This table covers 13 crystals that contain indium. The columns give shear modulus and density, calculated with PBE using VASP.

```
crystal	shear modulus (GPa)	density (g/cm³)
In3NiAg (P3m1)	26.75	8.2
InCd3 (Cu3Au type)	4.47	7.8
LaIn3 (Cu3Au type)	27.91	7.3
GaInCu2O4 (P-3m1)	41.63	6.1
Ba2InBi (Amm2)	13.39	5.9
InAs (Pa-3)	24.99	5.8
Ga2In3As3P2 (R3m)	29.67	4.9
AlIn3Sb2P2 (Amm2)	25.34	4.8
LiInTe2 (I-42d)	10.69	4.6
Al4GaInSb6 (P3m1)	26.91	4.5
Al3InSbAs2P (Pmm2)	34.29	4.0
AlInCu2S4 (P-3m1)	18.34	3.9
LiInS (P4/mmm)	17.61	3.8
```

Of all entries, GaInCu2O4 has the highest shear modulus (41.63 GPa). InCd3 has the lowest (4.47 GPa). No clear pattern links the density to the shear modulus in this set. Averaged over the 3 crystals that contain gallium, the shear modulus is 32.74 GPa. The remaining crystals give 20.38 GPa.